### Computed Fermi velocity and density of states near the Fermi level for elemental crystals

Table 1 lists the Fermi velocity and density of states near the Fermi level of 6 elemental crystals. I calculated all values with TPSS in VASP 6.6.1. For the geometries, I used structures relaxed beforehand with a different method, r2SCAN.

```
crystal  structure  mean Fermi velocity (×10⁵ m/s)  DOS within 0.2 eV of the Fermi level (states/eV per atom)
Nb             bcc                             5.6                                                       1.52
Si        I4_1/amd                            12.6                                                       0.35
In        I4_1/amd                            13.4                                                       0.52
Sb        I4_1/amd                            14.2                                                       0.53
Ge        I4_1/amd                            13.6                                                       0.39
Al        I4_1/amd                            14.3                                                       0.48
```

Knowing the density of states near the Fermi level of a crystal here gives no clear indication of its Fermi velocity. The density of states near the Fermi level ranges from 0.35 states/eV per atom for Si to 1.52 states/eV per atom for Nb.